# Density, formation energy and mean nearest-neighbour distance of crystals of three elements

This table gives calculated density, formation energy and mean nearest-neighbour distance for 8 crystals of three elements. The calculations used r2SCAN and were run in VASP 6.6.1.

| crystal | density (g/cm³) | formation energy (eV/atom) | mean nearest-neighbour distance (Å) |
|---|---|---|---|
| ZnCdSe2 (P3m1) | 5.4 | -0.7687 | 2.51 |
| SiGeSn2 (P3m1) | 5.0 | 0.2103 | 2.59 |
| TiCu6Mo (Pmm2) | 8.6 | 0.1094 | 2.52 |
| Ta5WN3 (Cm) | 15.9 | -0.8766 | 2.13 |
| BaPbO3 (I4/mcm) | 8.2 | -1.9542 | 2.29 |
| AlGaO3 (R32) | 5.3 | -2.7228 | 1.89 |
| NbMoB4 (P6/mmm) | 7.2 | -0.5077 | 1.99 |
| Ti4VN5 (R-3m) | 5.6 | -1.8191 | 2.10 |

The highest formation energy belongs to SiGeSn2 (0.2103 eV/atom), the lowest formation energy to AlGaO3 (-2.7228 eV/atom). There is a clear tendency here. Where the formation energy is higher, the mean nearest-neighbour distance is usually larger too. NbMoB4 and BaPbO3 are an exception. NbMoB4 has a higher formation energy than BaPbO3 (-0.5077 eV/atom and -1.9542 eV/atom), but a smaller mean nearest-neighbour distance (1.99 Å and 2.29 Å).